# A table of isotopically pure lattice thermal conductivity at 300 K, density and mean nearest-neighbour distance for crystals of space group R3m

Using PET-MAD-S 1.6 in UPET 0.3.1, we calculated the isotopically pure lattice thermal conductivity at 300 K, density and mean nearest-neighbour distance of 13 crystals of space group R3m, and the results are listed below. For mean atomic mass, the formula is all that is needed, so this column is not a calculated property.

```
crystal,"lattice thermal conductivity at 300 K, single isotopes (W/(m K))",mean atomic mass (u),density (g/cm³),mean nearest-neighbour distance (Å)
AlBN2,34.5,16.5,3.3,1.642
Ge2SiN4,43.2,32.8,5.9,1.861
GaAlN2,162.8,31.2,4.7,1.904
MgZnO2,47.5,30.4,4.3,1.967
Ge2SnN4,23.2,45.7,6.9,1.979
AlBP2,81.1,24.9,2.6,2.080
CuGeAsS,10.1,60.8,5.0,2.287
GaSiP,53.4,42.9,3.5,2.324
Si7Ge,81.5,33.7,2.7,2.359
Al2GaInP4,29.5,45.3,3.5,2.382
Si3Ge5,40.1,55.9,4.3,2.403
Al3GaSb4,34.1,79.7,4.5,2.670
GeTe,4.4,100.1,6.0,2.827
```

A higher isotopically pure lattice thermal conductivity at 300 K mostly comes with a lower mean atomic mass in this table, though not in every case. Exceptions exist. Take Si7Ge: its isotopically pure lattice thermal conductivity at 300 K, 81.5 W/(m K), is higher than that of AlBN2, 34.5 W/(m K). Yet its mean atomic mass, 33.7 u, is higher than that of AlBN2, 16.5 u. The highest isotopically pure lattice thermal conductivity at 300 K in the table belongs to GaAlN2 (162.8 W/(m K)). The lowest isotopically pure lattice thermal conductivity at 300 K belongs to GeTe (4.4 W/(m K)).